For each of 9 sulfur vacancies, the gap between filled and empty levels and defect formation energy were calculated with PBEsol, using CP2K, and are entered in the table.

```
crystal	crystal structure	defect	gap between filled and empty levels (eV)	defect formation energy (eV)
ZnCd2SeS2	P3m1	S vacancy (site 3 of 4), cell of 35 atoms	0.585	2.9
LiHS	Pmc2_1	S vacancy (site 2 of 2), cell of 23 atoms	3.421	2.3
Ge3TeSeS	P3m1	S vacancy, cell of 23 atoms	0.000	2.3
Ta4SeS3N4	I4mm	S vacancy (next to 4 N, 2 S, 2 Se and 5 Ta), cell of 23 atoms	0.000	1.5
ZnCd3SeS3	P3m1	S vacancy (site 2 of 3), cell of 31 atoms	1.413	2.8
SnPb3S4	P4/mmm	S vacancy (next to 5 Pb and 1 Sn), cell of 31 atoms	0.000	2.1
Pb4Se3S	Pmmm	S vacancy, cell of 31 atoms	0.000	2.2
W3SeS5	–	S vacancy (site 5 of 5), sheet, cell of 26 atoms	1.211	3.3
ZnS	I-4m2	S vacancy, −1% biaxial strain in the (001) plane, cell of 31 atoms	2.254	3.7
```

On the whole, crystals with a larger gap between filled and empty levels also have a higher defect formation energy, though not without exception. Against the trend, the S vacancy in LiHS has a defect formation energy of 2.3 eV, lower than the 3.3 eV of the S vacancy in W3SeS5, even though its gap between filled and empty levels of 3.421 eV is larger than the 1.211 eV of the S vacancy in W3SeS5. Averaged over the 6 crystals that contain selenium, the gap between filled and empty levels is 0.535 eV. The remaining crystals average 1.892 eV. Neutral defects only, with energies taken relative to the pure elements as the source and sink of atoms.